In this example, 9 lead-doped crystals are compared. Their distance to the site's neighbours, change in volume per atom and substitution energy were calculated with PBE, using VASP.

| crystal | crystal structure | defect | mean distance to neighbours (Å) | change in volume (%) | substitution energy (eV) |
|---|---|---|---|---|---|
| GaIn3As4 | R3m | Pb-doped, cell of 32 atoms | 2.8126 | 2.573 | 0.9 |
| Al2GaP3 | P3m1 | Pb-doped, cell of 24 atoms | 2.6726 | 3.568 | 2.6 |
| InBi | P4/nmm | Pb-doped, cell of 32 atoms | 3.4049 | 0.485 | 0.1 |
| MnPtSb | half-Heusler | Pb-doped, cell of 24 atoms | 2.7762 | 0.612 | 0.9 |
| Ta2WMoN4 | P-6m2 | Pb-doped, cell of 32 atoms | 2.3919 | 3.169 | 6.4 |
| InAgO2 | P6_3/mmc | Pb-doped, cell of 32 atoms | 2.2942 | 2.156 | 1.8 |
| TiS | WC type | Pb-doped, cell of 36 atoms | 2.7128 | 3.938 | 5.3 |
| LiTlPd2 | I4/mmm | Pb-doped, cell of 32 atoms | 2.8790 | 0.207 | -0.1 |
| ScFeBi2O6 | R3 | Pb-doped, cell of 30 atoms | 2.5669 | -2.858 | 0.7 |

The largest distance to the site's neighbours in the table is found for Pb-doped InBi (3.4049 Å), and the smallest distance to the site's neighbours for Pb-doped InAgO2 (2.2942 Å). When the crystals are compared in pairs, the one with the higher substitution energy usually has the smaller distance to the site's neighbours. Not all crystals follow the trend, as Pb-doped TiS and Pb-doped InAgO2 show. The substitution energy is higher for Pb-doped TiS (5.3 eV versus 1.8 eV), but the distance to the site's neighbours of Pb-doped TiS, 2.7128 Å, is larger than that of Pb-doped InAgO2, 2.2942 Å.